The table lists the effective electron mass, band gap and effective hole mass of 8 crystals of four elements, calculated with PBE in Quantum ESPRESSO. The structures had been relaxed with LDA before these calculations. The listed mean atomic mass derives from composition alone, not from the calculations.

| crystal | structure | mean atomic mass (u) | electron mass (mₑ) | band gap (eV) | hole mass (mₑ) |
|---|---|---|---|---|---|
| Sc2AlInN4 | Pmmm | 35.97 | 0.280 | 0.85 | 0.395 |
| TaAlGe2O6 | Fm-3m | 44.92 | 0.277 | 2.07 | 0.416 |
| YScGaN3 | P3m1 | 40.93 | 0.354 | 0.77 | 0.669 |
| AlCdS2Cl | P2/m | 47.79 | 0.259 | 1.43 | 0.775 |
| Rb2TeBr3Cl3 | Fmm2 | 71.62 | 0.392 | 1.85 | 1.151 |
| AlGaIn2O6 | R3 | 42.23 | 0.246 | 2.43 | 1.935 |
| CsKH2F4 | I422 | 31.25 | 0.523 | 6.73 | 2.328 |
| LuGaIn2O6 | R3 | 57.03 | 0.263 | 2.43 | 2.389 |

The largest effective hole mass in the table belongs to LuGaIn2O6 (2.389 mₑ), the smallest effective hole mass to Sc2AlInN4 (0.395 mₑ). Crystals with a larger effective hole mass tend to have a larger band gap as well. Exceptions exist. One is AlCdS2Cl, whose effective hole mass of 0.775 mₑ is larger than the 0.416 mₑ of TaAlGe2O6, while its band gap of 1.43 eV is smaller than the 2.07 eV of TaAlGe2O6. The 4 crystals that contain aluminium have a mean effective hole mass of 0.880 mₑ, the others one of 1.634 mₑ.